The values of volume per atom and minimum direct gap below were calculated, not measured. They cover 11 crystals that contain fluorine and were obtained with PBEsol in GPAW 26.7.0.

```
crystal	structure	volume per atom (Å³)	minimum direct gap (eV)
BaZnAsF	P4/nmm	20.869	0.22
AgAuF4	I4/mcm	14.561	0.72
TlF	CsCl type	18.288	1.49
Tl3SeO4F	I4/mcm	18.209	2.67
Rb2NaBiF6	P4/mmm	19.196	3.20
K2SnF6	P-3	15.516	5.46
Cs2SnF6	P-3m1	19.012	5.65
LiScF4	R-3m	11.002	6.06
CaMgF4	P4/mmm	11.672	6.32
LuF3	P-3m1	13.789	6.68
RbMgF3	P6_3/mmc	13.961	6.85
```

RbMgF3 has the largest minimum direct gap in the table, at 6.85 eV. BaZnAsF has the smallest, at 0.22 eV. Crystals with a larger volume per atom mostly have a smaller minimum direct gap. One exception involves Cs2SnF6 and AgAuF4. Of the two, Cs2SnF6 has the larger volume per atom, 19.012 Å³ to 14.561 Å³. Its minimum direct gap, at 5.65 eV, is larger than the 0.72 eV of AgAuF4.